### Results for nickel vacancies in crystals that contain nickel: density of states near the Fermi level and outward shift of the neighbours

The table lists the density of states near the Fermi level and outward shift of the neighbours of 13 nickel vacancies in crystals that contain nickel, as calculated with PBE in VASP.

| crystal | crystal structure | defect | DOS within 0.4 eV of the Fermi level (states/eV per atom) | mean outward shift of neighbours (Å) |
|---|---|---|---|---|
| CoNi2RuSi8 | P4/mmm | Ni vacancy, cell of 23 atoms | 0.311 | -0.02 |
| CoNi3Si8 | Cmmm | Ni vacancy (site 2 of 2), cell of 23 atoms | 0.272 | -0.07 |
| NiAsSe | P2_13 | Ni vacancy, cell of 23 atoms | 0.443 | -0.01 |
| NiS | NiAs type | Ni vacancy, cell of 35 atoms | 0.750 | -0.04 |
| LiAl2Ni | Heusler | Ni vacancy, cell of 31 atoms | 0.251 | 0.01 |
| Ti2TaAl11Ni2 | P4mm | Ni vacancy (next to 12 Al), cell of 31 atoms | 0.437 | 0.02 |
| Ni2P | P-62m | Ni vacancy (11-fold site), cell of 26 atoms | 0.547 | 0.01 |
| Ni2Pt | CdI2 type | Ni vacancy, cell of 26 atoms | 1.445 | -0.02 |
| InNi3 | Cu3Au type | Ni vacancy, cell of 31 atoms | 1.022 | 0.00 |
| Al3Ni2 | P-3m1 | Ni vacancy, cell of 29 atoms | 0.307 | -0.01 |
| Be4NiSi | F-43m | Ni vacancy, cell of 23 atoms | 0.237 | 0.00 |
| NiAs2 | Pa-3 | Ni vacancy, cell of 23 atoms | 0.432 | -0.03 |
| NiPtSi | half-Heusler | Ni vacancy, cell of 23 atoms | 0.444 | -0.04 |

The density of states near the Fermi level ranges from 0.237 states/eV per atom for the Ni vacancy in Be4NiSi to 1.445 states/eV per atom for the Ni vacancy in Ni2Pt. Knowing the outward shift of the neighbours of a crystal in this table gives no clear indication of its density of states near the Fermi level. Averaged over the 4 crystals that contain silicon, the density of states near the Fermi level is 0.316 states/eV per atom. For the remaining crystals the mean is 0.626 states/eV per atom.